**Distance to the site's neighbours and change in volume per atom of point defects in crystals that contain germanium**

Below are the distance to the site's neighbours and change in volume per atom of 14 point defects in crystals that contain germanium. They come from r2SCAN calculations in VASP.

| crystal | crystal structure | defect | mean distance to neighbours (Å) | change in volume (%) |
|---|---|---|---|---|
| SiGe4SnN8 | Pm | 12.5% S | 2.3728 | 11.4 |
| Co4Si3Ge | R3 | Zn-doped, cell of 32 atoms | 2.5937 | 1.8 |
| LaAuGe | P6_3mc | 25% Al | 2.5935 | 1.2 |
| SiGeSn2 | P3m1 | 6.25% Bi | 2.8798 | 0.9 |
| Si2Ge3Sn | Pmn2_1 | Al-doped, cell of 24 atoms | 2.4620 | 0.9 |
| SiGe | Cm | Mn-doped, cell of 30 atoms | 2.4473 | 0.6 |
| NiRuGe2 | Pmn2_1 | Ir-doped, cell of 32 atoms | 2.4980 | 0.5 |
| SiGe3 | P3m1 | 12.5% P | 2.4269 | 0.2 |
| SiGe7 | Amm2 | Al-doped, cell of 32 atoms | 2.4659 | 0.1 |
| GeCS4 | I-4 | Al-doped, cell of 30 atoms | 2.2730 | -0.6 |
| Si4GeC3 | P-43m | As-doped, cell of 32 atoms | 2.2385 | -0.6 |
| Si10GeSn5 | P2 | Ga-doped, cell of 32 atoms | 2.4397 | -1.4 |
| LaIrGe3 | I4mm | 16.7% Si | 2.5376 | -1.5 |
| Zr5Ge3 | P6_3/mcm | 10% Ta | 3.2216 | -1.8 |

We find no clear link between distance to the site's neighbours and change in volume per atom in these crystals. The distance to the site's neighbours is largest for Zr5Ge3 with 10% Ta, at 3.2216 Å, and smallest for As-doped Si4GeC3, at 2.2385 Å.